Crystals of space group Immm: computed maximum atomic spin moment and mean nearest-neighbour distance

This entry collects maximum atomic spin moment and mean nearest-neighbour distance of 7 crystals of space group Immm, each obtained with LDA in VASP.

```
crystal,max. spin moment of an atom (μB),mean nearest-neighbour distance (Å)
Li2CuO2,0.48,1.91
Fe2MoB4,0.60,1.92
Co3Cu2,1.46,2.41
YGa6Fe6,1.64,2.49
HfGa6Fe6,1.60,2.47
ScGa6Fe6,1.63,2.47
ZrGa6Fe6,1.62,2.47
```

A larger mean nearest-neighbour distance generally goes with a larger maximum atomic spin moment across these crystals.